For each of 10 films that contain carbon, the table gives surface energy and mean nearest-neighbour distance. These are SevenNet-0 results obtained with SevenNet.

```
crystal	crystal structure	film	surface energy (J/m²)	mean nearest-neighbour distance (Å)
Hf4CN3(010)	C2/m	6.4 Å	2.265	2.129
KLaC2O6(100)	Pmn2_1	10.2 Å	0.620	1.539
NbC(001)	rock salt	17.8 Å	1.516	2.185
MgCO3(110)	Pnma	9.4 Å	0.608	1.442
Nb2AlC(10-10)	P6_3/mmc	5.4 Å	2.446	2.267
Nb2C(11-20)	CdI2 type	6.2 Å	2.818	2.122
TiTaCN(11-20)	R3m	6.1 Å	2.450	2.035
Hf2TiC3(001)	Immm	9.6 Å	3.176	2.201
ZrHfCN(11-20)	R3m	9.7 Å	2.528	2.200
TaVC2(110)	P4/mmm	4.4 Å	1.166	2.013
```

Crystals with a larger mean nearest-neighbour distance mostly have a higher surface energy as well. Against the tendency: mean nearest-neighbour distance 2.185 Å for NbC(001) and 2.035 Å for TiTaCN(11-20), surface energy 1.516 J/m² and 2.450 J/m². The surface energy of NbC(001) is thus lower despite its larger mean nearest-neighbour distance. The 3 crystals that contain hafnium have a mean surface energy of 2.656 J/m², the others one of 1.661 J/m². Although TiTaCN(11-20) and TaVC2(110) are nearly equal in mean nearest-neighbour distance, at 2.035 Å and 2.013 Å, their surface energy differs clearly, at 2.450 J/m² and 1.166 J/m².